The following table brings together 8 films that contain chromium, with density of states near the Fermi level, mean nearest-neighbour distance, work function and maximum atomic spin moment for each, as calculated with PBEsol in the program VASP.

| crystal | crystal structure | film | DOS within 0.2 eV of the Fermi level (states/eV per atom) | mean nearest-neighbour distance (Å) | work function (eV) | max. spin moment of an atom (μB) |
|---|---|---|---|---|---|---|
| NbCrC(100) | P4/nmm | 6.2 Å | 0.701 | 2.00 | 3.954 | 0.900 |
| CrFeAs2(010) | Pmc2_1 | 6.0 Å | 0.822 | 2.30 | 3.897 | 2.007 |
| CrO2(100) | P4_2/mnm | 8.8 Å | 0.373 | 1.82 | 6.014 | 2.211 |
| TaCrO4(010) | Cmmm | 13.1 Å | 0.140 | 1.94 | 5.213 | 2.786 |
| CrSb(10-10) | NiAs type | 3.4 Å | 0.866 | 2.64 | 4.789 | 3.078 |
| CrSn2(0001) | – | 10 Å, Cr at the surface | 0.806 | 2.79 | 4.166 | 3.361 |
| CrCdSe2(11-20) | R3m | 8.3 Å | 0.240 | 2.49 | 4.838 | 3.604 |
| CrGeTe2(001) | Pnnm | 4.0 Å | 0.307 | 2.71 | 4.284 | 3.623 |

The largest mean nearest-neighbour distance in the table belongs to CrSn2(0001), at 2.79 Å, while CrO2(100) sits at the other end with 1.82 Å. As a rule, crystals with a larger mean nearest-neighbour distance here also have a larger maximum atomic spin moment, though the pattern is not without exceptions. The comparison between NbCrC(100) and CrO2(100) breaks the pattern. The mean nearest-neighbour distance is 2.00 Å for NbCrC(100) and 1.82 Å for CrO2(100), but the maximum atomic spin moment of NbCrC(100), 0.900 μB, is smaller than the 2.211 μB found for CrO2(100).